## Crystals that contain oxygen: band gap and mean nearest-neighbour distance

Here are band gap and mean nearest-neighbour distance for 9 crystals that contain oxygen. The calculations used MS2 and were carried out in VASP. Mean atomic masses were not calculated by the method. They are taken from the formula.

| crystal | band gap (eV) | mean atomic mass (u) | mean nearest-neighbour distance (Å) |
|---|---|---|---|
| ZrSi2GeO8 (C2/m) | 3.4 | 29.0 | 1.82 |
| CdO (rock salt) | 0.0 | 64.2 | 2.36 |
| Y2VAsO8 (I-4m2) | 3.6 | 36.0 | 1.81 |
| Ba2HfGeO6 (P4/mmm) | 1.8 | 62.2 | 2.14 |
| CuBiTeO (P4/nmm) | 0.0 | 104.0 | 2.48 |
| In2O3 (R-3c) | 1.4 | 55.5 | 2.14 |
| HfSnO4 (Cmmm) | 2.7 | 60.2 | 2.07 |
| ZrO2 (P4_2/mnm) | 3.9 | 41.1 | 2.10 |
| Ba2TaBiO6 (Pmm2) | 1.9 | 76.1 | 2.13 |

A larger mean nearest-neighbour distance tends to go with a smaller band gap. ZrO2 and ZrSi2GeO8 run against this tendency. The mean nearest-neighbour distance of ZrO2 is larger, at 2.10 Å against 1.82 Å. Yet its band gap is larger, at 3.9 eV against 3.4 eV. The mean nearest-neighbour distance ranges from 1.81 Å for Y2VAsO8 to 2.48 Å for CuBiTeO.